For 9 films with (11-20) faces, the band gap and ionisation energy given in the table were obtained from PBE0@PBE calculations performed with GPAW. All calculations were carried out on structures that had been relaxed beforehand using PBEsol.

```
crystal          crystal structure             film  band gap (eV)  ionisation energy (eV)
NaSbTe2(11-20)                R-3m            8.7 Å           1.99                     5.2
Si(11-20)                 P6_3/mmc  7.7 Å, H-capped           2.99                     5.6
GaAl3N4(11-20)                P3m1            7.8 Å           4.39                     6.9
GaN(11-20)                wurtzite            8.0 Å           3.72                     7.1
MgCdS2(11-20)                 P3m1            6.1 Å           4.29                     7.3
GaInS3(11-20)                  R3c            9.5 Å           2.64                     7.5
Ca2BrCl3(11-20)              P-6m2            4.7 Å           6.72                     8.1
LiTaO3(11-20)                  R3c           10.3 Å           6.05                     8.4
BeO(11-20)                wurtzite            5.4 Å           8.23                     9.1
```

The band gap and the ionisation energy tend to increase together, so that crystals whose band gap is larger mostly show a higher ionisation energy. Not all pairs follow the trend. For GaAl3N4(11-20), the band gap is larger than for GaInS3(11-20) (4.39 eV against 2.64 eV), while the ionisation energy of GaAl3N4(11-20) (6.9 eV) is lower than that of GaInS3(11-20) (7.5 eV). The largest band gap in the table is found for BeO(11-20), at 8.23 eV, and the smallest for NaSbTe2(11-20), at 1.99 eV.